### Calculated distance to the site's neighbours and change in volume per atom of point defects in crystals that contain titanium

The following table gives calculated values of distance to the site's neighbours and change in volume per atom for 9 point defects in crystals that contain titanium. All values were obtained with MACE-MPA-0 in MACE.

```
crystal,crystal structure,defect,mean distance to neighbours (Å),change in volume (%)
TiVO4,P-42_1m,"Nb-doped, cell of 24 atoms",2.0069,3.420
HfTiC,R3m,"8.33% P, +0.5% biaxial strain in the (0001) plane",2.4269,0.321
TiRu5W4,P4/mmm,25% Ta,2.8217,1.561
TiWSi2,P-6m2,12.5% Ga,2.8957,2.688
HfTi2N3,P2/m,16.7% C,2.1965,0.991
TiMoN2,P-6m2,25% Nb,2.2103,1.783
Hf2TiC3,Immm,6.67% N,2.2941,-0.558
Ti2CN,R-3m,25% Pb,2.4762,13.710
TiAl2O5,Cmcm,"Zn-doped, cell of 48 atoms",2.1025,1.737
```

Within this set, the largest change in volume per atom belongs to Ti2CN with 25% Pb (13.710 %), while the smallest change in volume per atom is found for Hf2TiC3 with 6.67% N (-0.558 %). Comparing the change in volume per atom with the distance to the site's neighbours across the table reveals no consistent pattern.